## Crystals that contain tin and their effective hole mass and minimum direct gap

For 7 crystals that contain tin, the effective hole mass and minimum direct gap were calculated with PBEsol. The program used was GPAW. The table below shows the results. The structures used here are not relaxed with the same method. They were relaxed earlier with PBE. Only the mean atomic mass does not come from the calculations. It is computed from the formula.

```
crystal              hole mass (mₑ)  mean atomic mass (u)  minimum direct gap (eV)
CsSnI3 (P4/mbm)               0.086                   126                     0.56
Cs2SnPbCl6 (P4/mmm)           0.149                    80                     1.32
GeSnN2 (Ima2)                 0.629                    55                     1.50
SnPbO3 (C2/m)                 1.164                    75                     1.44
Ba3ZrSn2O9 (P4/mmm)           1.383                    59                     1.50
SnO2 (rutile)                 1.432                    50                     0.58
SnSiO4 (P6_3)                 3.017                    35                     2.97
```

The effective hole mass is largest for SnSiO4, at 3.017 mₑ, and smallest for CsSnI3, at 0.086 mₑ. As a rule of thumb for this table, the higher the mean atomic mass, the smaller the effective hole mass. Not every pair of crystals follows it.

Compare SnPbO3 and GeSnN2. SnPbO3 has the higher mean atomic mass, 75 u against 55 u. Its effective hole mass, however, is larger: 1.164 mₑ against 0.629 mₑ. The mean effective hole mass is 1.749 mₑ for the 4 crystals that contain oxygen and 0.288 mₑ for the crystals that do not.